# Results for films with (110) faces: surface energy and mean nearest-neighbour distance

Below are the calculated surface energy and mean nearest-neighbour distance of 14 films with (110) faces. The calculations used PET-OMAD-S+D3(BJ) as implemented in UPET 0.3.1.

```json
[
  {"crystal": "CdTe(110)", "crystal structure": "zinc blende", "film": "13.8 Å", "surface energy (J/m²)": 0.48, "mean nearest-neighbour distance (Å)": 2.753},
  {"crystal": "NbP(110)", "crystal structure": "I4_1md", "film": "8.2 Å", "surface energy (J/m²)": 3.25, "mean nearest-neighbour distance (Å)": 2.452},
  {"crystal": "NbAs(110)", "crystal structure": "I4_1md", "film": "7.3 Å", "surface energy (J/m²)": 2.85, "mean nearest-neighbour distance (Å)": 2.526},
  {"crystal": "AlSb(110)", "crystal structure": "zinc blende", "film": "10.9 Å", "surface energy (J/m²)": 0.86, "mean nearest-neighbour distance (Å)": 2.630},
  {"crystal": "InN(110)", "crystal structure": "zinc blende", "film": "7.1 Å", "surface energy (J/m²)": 1.80, "mean nearest-neighbour distance (Å)": 2.098},
  {"crystal": "BaTe(110)", "crystal structure": "rock salt", "film": "9.8 Å", "surface energy (J/m²)": 0.70, "mean nearest-neighbour distance (Å)": 3.335},
  {"crystal": "CuCl(110)", "crystal structure": "zinc blende", "film": "7.5 Å", "surface energy (J/m²)": 0.27, "mean nearest-neighbour distance (Å)": 2.218},
  {"crystal": "BAs(110)", "crystal structure": "zinc blende", "film": "5.1 Å", "surface energy (J/m²)": 2.02, "mean nearest-neighbour distance (Å)": 2.022},
  {"crystal": "Al2Fe(110)", "crystal structure": "I4/mmm", "film": "10.5 Å", "surface energy (J/m²)": 2.58, "mean nearest-neighbour distance (Å)": 2.416},
  {"crystal": "HfC(110)", "crystal structure": "zinc blende", "film": "7.1 Å", "surface energy (J/m²)": 2.42, "mean nearest-neighbour distance (Å)": 2.101},
  {"crystal": "AgCl(110)", "crystal structure": "rock salt", "film": "15.4 Å", "surface energy (J/m²)": 0.68, "mean nearest-neighbour distance (Å)": 2.636},
  {"crystal": "ZnCN2(110)", "crystal structure": "I-42d", "film": "9.3 Å", "surface energy (J/m²)": 0.49, "mean nearest-neighbour distance (Å)": 1.394},
  {"crystal": "HfO2(110)", "crystal structure": "Pca2_1", "film": "10.9 Å", "surface energy (J/m²)": 2.15, "mean nearest-neighbour distance (Å)": 2.028},
  {"crystal": "ZnSnAs2(110)", "crystal structure": "I-42d", "film": "8.3 Å", "surface energy (J/m²)": 0.88, "mean nearest-neighbour distance (Å)": 2.466}
]
```

Sorting the crystals by surface energy does not bring any clear order into their mean nearest-neighbour distances. In surface energy, the table spans from CuCl(110), at 0.27 J/m², up to NbP(110), at 3.25 J/m².